## Computed surface energy, mean nearest-neighbour distance and work function in a set of films that contain silver

This table holds calculated surface energy, mean nearest-neighbour distance and work function for 11 films that contain silver. The method was PBEsol, and the program VASP.

| crystal | crystal structure | film | surface energy (J/m²) | mean nearest-neighbour distance (Å) | work function (eV) |
|---|---|---|---|---|---|
| LiCo2AgO4(010) | C2/m | 7.1 Å | 1.5 | 1.908 | 4.277 |
| Co2Ag(110) | I4/mmm | 7.5 Å | 1.9 | 2.392 | 4.642 |
| MgCdAg2(110) | Heusler | 7.0 Å | 0.9 | 2.834 | 4.308 |
| AlCu2Ag2(11-20) | R3m | 4.2 Å | 1.3 | 2.522 | 4.527 |
| AgW4(110) | I4/mmm | 9.1 Å | 2.5 | 2.562 | 4.984 |
| AgPd2Sn2(11-20) | P3m1 | 8.9 Å | 1.0 | 2.679 | 4.606 |
| AgRu3(110) | P4/mmm | 7.6 Å | 2.5 | 2.578 | 4.829 |
| LiAg3(100) | I4/mmm | 6.0 Å | 1.0 | 2.770 | 4.069 |
| Al4Ag(100) | C2/m | 12.3 Å | 1.1 | 2.812 | 4.376 |
| LiAg2(001) | P2/m | 20.7 Å | 0.9 | 2.759 | 3.996 |
| AlCuAg(11-20) | P3m1 | 4.2 Å | 1.3 | 2.531 | 4.532 |

- The data show that a higher surface energy is usually found alongside a larger work function.
- Against the tendency, AgPd2Sn2(11-20) shows a larger work function than LiCo2AgO4(010) (4.606 eV against 4.277 eV) together with a lower surface energy (1.0 J/m² against 1.5 J/m²).
- Co2Ag(110) and AgPd2Sn2(11-20) have nearly the same work function (4.642 eV and 4.606 eV) but clearly different values of surface energy (1.9 J/m² and 1.0 J/m²).